For 7 crystals of space group Pm-3m that contain carbon, the lattice parameter a, shear modulus and bulk modulus were calculated with GFN1-xTB, using tblite 0.8.0. The results are collected in the following table.

| crystal | a (Å) | shear modulus (GPa) | bulk modulus (GPa) |
|---|---|---|---|
| V4CN3 | 4.071 | 87.2 | 183 |
| V4C3N | 4.106 | 112.4 | 208 |
| Ti4CN3 | 4.217 | 116.5 | 246 |
| HfV3C4 | 4.250 | 113.3 | 228 |
| ZrV3C4 | 4.253 | 119.1 | 234 |
| Ti4C3N | 4.260 | 136.7 | 266 |
| SiGe3C4 | 4.336 | 131.0 | 184 |

Where the shear modulus was higher, the lattice parameter a was mostly larger too. This did not hold for Ti4CN3 and HfV3C4. The shear modulus of Ti4CN3 was higher (116.5 GPa against 113.3 GPa), while its lattice parameter a was smaller (4.217 Å against 4.250 Å). The lattice parameter a ranged from 4.071 Å for V4CN3 to 4.336 Å for SiGe3C4. Crystals that contain nitrogen, of which there were 4, had a mean lattice parameter a of 4.163 Å, compared with 4.280 Å for all others.